# Films that contain silicon: mean nearest-neighbour distance and surface energy

Below are 6 films that contain silicon. For each, mean nearest-neighbour distance and surface energy were computed with MACE-MPA-0 in MACE 0.3.16.

```
crystal	crystal structure	film	mean nearest-neighbour distance (Å)	surface energy (J/m²)
Cr2WSi6(001)	C222	6.4 Å	2.520	1.77
NiPtSiGe(010)	P2_1/m	7.1 Å	2.345	1.32
ZrCo6Si6(10-11)	P6/mmm	7.3 Å	2.341	2.02
NiPdSi2(100)	Pmn2_1	10.2 Å	2.335	1.54
VCo2NiSi2(010)	P2_1/m	7.1 Å	2.300	2.48
SiO2(110)	I-42d	5.3 Å	1.637	1.23
```

The surface energy of VCo2NiSi2(010) is the highest here, at 2.48 J/m². That of SiO2(110) is the lowest, at 1.23 J/m². In this table the surface energy neither rises nor falls with the mean nearest-neighbour distance in any clear way. NiPtSiGe(010) and ZrCo6Si6(10-11) match in mean nearest-neighbour distance (2.345 Å, 2.341 Å) but not in surface energy (1.32 J/m², 2.02 J/m²).